Calculated maximum atomic spin moments for crystals that contain niobium

Here you will find calculated values of the maximum atomic spin moments for 15 crystals that contain niobium. The calculations were done with LDA in VASP. Before these calculations, all structures were relaxed with a different method, PBE. The mean atomic mass depends only on the formula and is listed for reference, not as a calculated result.

```
crystal,structure,max. spin moment of an atom (μB),mean atomic mass (u)
Ti3NbO8,C222,0.000,30
NbMnO4,Cmmm,3.522,35
Ti2NbVS8,Pmmm,0.000,41
TiNbAl4,F222,0.000,41
Nb3Cr2N5,C2/m,2.261,45
Nb2MnSi6,C222,0.688,45
TaNb2VO8,P2/m,1.797,45
Nb3CrC2N2,P-6m2,1.449,48
Ti2NbPbO6,P4/mmm,0.000,49
NbCr2RuC2,P4mm,0.376,54
NbCr2RuN2,P4mm,0.000,54
TiNbCo4,F-43m,0.001,63
NbRuPb2O6,I4/m,0.747,70
Nb3Co8Mo,P-4m2,0.000,71
Nb2MnFe,P4/mmm,0.933,74
```

Comparing the maximum atomic spin moment with the mean atomic mass across the table, no clear pattern appears.